Calculated lattice parameter a, maximum zone-centre phonon frequency without LO shift and minimum optical phonon frequency for crystals with the rutile structure

The table lists the lattice parameter a, maximum zone-centre phonon frequency without LO shift and minimum optical phonon frequency of 9 crystals with the rutile structure, all calculated with PBEsol in the unnamed plane-wave code.

```
crystal	a (Å)	max. phonon at Γ, no LO shift (cm⁻¹)	min. optical phonon at Γ (cm⁻¹)
MgCl2	5.918	314	11.18
TiSe2	6.153	321	28.99
CaF2	5.155	427	49.17
VS2	5.659	432	47.04
RuS2	5.282	483	-53.43
IrS2	5.296	487	-109.48
CeO2	5.076	638	60.01
Ti2N	4.903	658	78.64
OsO2	4.454	731	153.54
```

The largest lattice parameter a belongs to TiSe2 (6.153 Å) and the smallest to OsO2 (4.454 Å). The lattice parameter a and the maximum zone-centre phonon frequency without LO shift largely run against each other: a larger lattice parameter a usually comes with a lower maximum zone-centre phonon frequency without LO shift. One exception is IrS2, which has a larger lattice parameter a than CaF2 (5.296 Å against 5.155 Å) but a higher maximum zone-centre phonon frequency without LO shift (487 cm⁻¹ against 427 cm⁻¹). Looking at the phonon table, we read any negative frequency as an imaginary one, since that is how imaginary frequencies are recorded here, and conclude that the structure is not stable in this form.